**Zinc interstitials in crystals that contain sulfur and their gap between filled and empty levels, defect formation energy and maximum shift of a host atom**

The table below lists the gap between filled and empty levels, defect formation energy and maximum shift of a host atom of 7 zinc interstitials in crystals that contain sulfur. All values were calculated with r2SCAN in the unnamed code.

\begin{tabular}{lrrrrr}
\hline
crystal & crystal structure & defect & gap between filled and empty levels (eV) & defect formation energy (eV) & max. shift of a host atom (Å) \\
\hline
ZnHg2TeS2 & Imm2 & Zn interstitial, cell of 31 atoms & 0.31 & 1.072 & 1.57 \\
Zn2SeS & P-4m2 & Zn interstitial, cell of 33 atoms & 0.16 & 3.615 & 0.13 \\
MgZnCd2S2O2 & Amm2 & Zn interstitial, cell of 33 atoms & 0.24 & 2.247 & 1.56 \\
ZnCd3S4 & P-42m & Zn interstitial, −0.5\% biaxial strain in the (001) plane, cell of 33 atoms & 1.18 & 2.496 & 0.17 \\
MgZn3Hg2S6 & Cm & Zn interstitial, cell of 25 atoms & 1.14 & 1.143 & 1.43 \\
Zn5Cd5Te8S2 & Cm & Zn interstitial, cell of 41 atoms & 1.17 & 1.275 & 1.22 \\
Zn5Be2Se3S4 & R3m & Zn interstitial, cell of 57 atoms & 0.13 & 4.073 & 0.21 \\
\hline
\end{tabular}

In most cases, a higher defect formation energy was accompanied by a smaller maximum shift of a host atom. An exception to this tendency was the Zn interstitial in MgZnCd2S2O2: its defect formation energy was higher than that of the Zn interstitial in MgZn3Hg2S6 (2.247 eV against 1.143 eV), yet its maximum shift of a host atom was larger (1.56 Å against 1.43 Å). Of the crystals in the table, the Zn interstitial in ZnHg2TeS2 had the largest maximum shift of a host atom, at 1.57 Å, and the Zn interstitial in Zn2SeS the smallest, at 0.13 Å. The defects carried no charge, and their energies were referenced to the pure elements as the source and sink of atoms.